**Maximum shift of a host atom, defect formation energy and maximum gap near the Fermi level of point defects in crystals that contain oxygen**

The table lists maximum shift of a host atom, defect formation energy and maximum gap near the Fermi level for 9 point defects in crystals that contain oxygen, calculated with r2SCAN+D3(BJ)-ATM in the unnamed code.

\begin{tabular}{lrrrrr}
\hline
crystal & crystal structure & defect & max. shift of a host atom (Å) & defect formation energy (eV) & max. gap near the Fermi level (eV) \\
\hline
ZrHf2TiO8 & P-42m & Cu interstitial, cell of 49 atoms & 0.137 & 4.79 & 2.4 \\
Sc2GaInO6 & Cm & O vacancy (next to 2 Ga), cell of 29 atoms & 0.398 & 5.38 & 3.0 \\
MgVO2 & C2/m & Li interstitial, cell of 33 atoms & 0.233 & 5.24 & 0.8 \\
ScInSiGeO7 & P1 & Li interstitial, cell of 34 atoms & 0.563 & 0.07 & 3.7 \\
ScGaIn2O6 & R3 & Ga-on-In antisite (site 2 of 2), cell of 40 atoms & 0.160 & -0.17 & 3.1 \\
Al2O3 & R3m & O vacancy (site 1 of 3), cell of 34 atoms & 0.122 & 6.23 & 4.0 \\
Sr3GeO5 & P-43m & O interstitial, cell of 37 atoms & 0.142 & -0.24 & 3.1 \\
Na3ClO & Pm-3m & Cl vacancy, cell of 39 atoms & 0.035 & 5.14 & 2.0 \\
YBiTeO2 & I4mm & Y interstitial, cell of 26 atoms & 2.155 & -0.08 & 1.6 \\
\hline
\end{tabular}

Maximum gap near the Fermi level and maximum shift of a host atom show no clear relation in this table. The 3 crystals that contain indium have a mean maximum gap near the Fermi level of 3.3 eV. The others average 2.3 eV.

Neutral defects only. Each energy assumes atoms are exchanged with the pure elements.